Below are calculated Young's modulus and transverse speed of sound for 9 crystals of four elements. Method: PET-MAD-S 1.6+D3(BJ), program: UPET.

```
crystal      structure  Young's modulus (GPa)  transverse speed of sound (km/s)
Al5SbAs3P         Imm2                   96.3                             3.229
Zn4Hg4Te5S3       P3m1                   47.9                             1.629
ZnCdSiS4          Imma                   72.2                             2.530
AlIn3Sb2P2          C2                   67.2                             2.275
LiBiTeO6          Imma                  152.4                             3.465
Mg3CdSe2S2          Pm                   47.7                             2.267
Zn3Si2GeN6        P31m                  254.6                             4.353
Cd2Hg2SeS3        Pmm2                   34.9                             1.402
Al2InP2N          P3m1                  102.9                             3.254
```

On the whole, Young's modulus goes up with transverse speed of sound: where the transverse speed of sound is higher, the Young's modulus tends to be higher too. Mg3CdSe2S2 and Zn4Hg4Te5S3 go against this. Mg3CdSe2S2 has the higher transverse speed of sound of the two (2.267 km/s against 1.629 km/s), yet its Young's modulus is lower: 47.7 GPa against 47.9 GPa. For the 4 crystals that contain sulfur, the Young's modulus averages 50.7 GPa. The others average 134.7 GPa.